# Crystals that contain carbon, formation energy, density of states near the Fermi level and electron mean free path at 300 K

Listed below are the formation energy, density of states near the Fermi level and electron mean free path at 300 K of 17 crystals that contain carbon, as calculated with r2SCAN in the unnamed code.

| crystal | structure | formation energy (eV/atom) | DOS within 0.2 eV of the Fermi level (states/eV per atom) | electron mean free path at 300 K (nm) |
|---|---|---|---|---|
| MoC | WC type | -0.22 | 0.195 | 23 |
| Ti2InC | P6_3/mmc | -0.83 | 0.292 | 18 |
| Ti4AlInC2 | P-6m2 | -0.83 | 0.302 | 17 |
| Ti4InSnC2 | P-6m2 | -0.84 | 0.358 | 10 |
| Ti3TaC4 | Pm-3m | -1.03 | 0.208 | 10 |
| TaWC | P3m1 | -0.40 | 0.319 | 10 |
| ZrHfCN | R3m | -1.57 | 0.232 | 9 |
| Nb2VCN2 | P-6m2 | -0.92 | 0.411 | 8 |
| TaNb2MoC2 | P3m1 | -0.54 | 0.344 | 8 |
| TaNb2CN2 | P-6m2 | -1.01 | 0.396 | 7 |
| Zr4CN3 | Cmmm | -1.76 | 0.291 | 7 |
| Ti3CN2 | Immm | -1.68 | 0.350 | 6 |
| HfTi3CN3 | Pm-3m | -1.73 | 0.345 | 5 |
| TiTaCN | R3m | -1.27 | 0.327 | 5 |
| V3WSi2C2 | P3m1 | -0.45 | 0.552 | 3 |
| Ti2NbCN2 | P3m1 | -1.47 | 0.375 | 3 |
| Mo2C | P-31m | -0.15 | 0.623 | 2 |

In most cases, the crystal with the longer electron mean free path at 300 K has the lower density of states near the Fermi level. An exception: Ti4InSnC2 has an electron mean free path at 300 K of 10 nm and Zr4CN3 one of 7 nm, so the electron mean free path at 300 K of Ti4InSnC2 is longer. Even so, the density of states near the Fermi level of Ti4InSnC2 (0.358 states/eV per atom) is higher than that of Zr4CN3 (0.291 states/eV per atom). Compare Nb2VCN2 with HfTi3CN3 as well: with 8 nm against 5 nm, Nb2VCN2 has the longer electron mean free path at 300 K, but with 0.411 states/eV per atom against 0.345 states/eV per atom, its density of states near the Fermi level is higher. Mo2C has the highest density of states near the Fermi level of all entries (0.623 states/eV per atom), while MoC has the lowest (0.195 states/eV per atom).